# Table: shortest interatomic distances for crystals of two elements

We calculate shortest interatomic distances for 13 crystals of two elements with PBEsol, using the unnamed code, and list them below. The atomic mass column needs no calculation. Each value derives from the formula.

```
crystal     structure  mean atomic mass (u)  shortest distance (Å)
MnGe            P2_13                 63.78                   2.38
Ga2Cu          P4/mmm                 67.66                   2.48
EuO         rock salt                 83.98                   2.48
ZrCl4            P2/c                 46.60                   2.32
SnSb        rock salt                120.23                   3.04
In2Bi        P6_3/mmc                146.21                   3.15
TiTe2       CdI2 type                101.02                   2.71
Ti2O3          P2_1/m                 28.75                   1.93
TiH2           P4/nmm                 16.63                   1.89
Fe2Si           P-3m1                 46.59                   2.34
PbF2          anatase                 81.73                   2.43
Co3W         P6_3/mmc                 90.16                   2.45
SiSe2    2H-MoS2 type                 62.01                   2.53
```

- Across the table, shortest interatomic distances and mean atomic masses mostly rise together.
- Exceptions exist, among them SiSe2 and PbF2. The shortest interatomic distance of SiSe2 is larger (2.53 Å versus 2.43 Å), while its mean atomic mass is lower (62.01 u versus 81.73 u).
- Averaged over the 3 crystals that contain titanium, the shortest interatomic distance is 2.18 Å. The others average 2.56 Å.